Crystals of space group R-3m: minimum direct gap and elastic constant C11

For 8 crystals of space group R-3m, the minimum direct gap and elastic constant C11 were calculated with PBE+D3 in CP2K 2026.2. The values are given below. Unlike the other columns, the mean atomic mass is fixed by the formula.

```
crystal  mean atomic mass (u)  minimum direct gap (eV)  C11 (GPa)
CsRbBr2                 94.55                     4.10       17.1
LiSbS2                  48.21                     0.99      102.3
NaAgF2                  42.21                     1.68       52.5
LiAgF2                  38.20                     3.01       78.5
LiSbSe2                 71.66                     0.60       90.0
LiSbTe2                 95.97                     0.53       74.9
CsRbCl2                 72.32                     4.71       19.7
InP                     72.90                     0.53       98.7
```

LiSbS2 has the highest elastic constant C11 (102.3 GPa) and CsRbBr2 the lowest elastic constant C11 (17.1 GPa). A larger minimum direct gap tends to go with a lower elastic constant C11, though not in every case. An exception is LiSbS2: its minimum direct gap is larger than that of LiSbTe2 (0.99 eV against 0.53 eV), yet its elastic constant C11 is higher (102.3 GPa against 74.9 GPa). The elastic constant C11 falls step by step along LiSbS2 102.3 GPa, LiSbSe2 90.0 GPa, LiSbTe2 74.9 GPa, where only one element changes, down its group. The 4 crystals that contain lithium have a mean elastic constant C11 of 86.4 GPa, the others one of 47.0 GPa.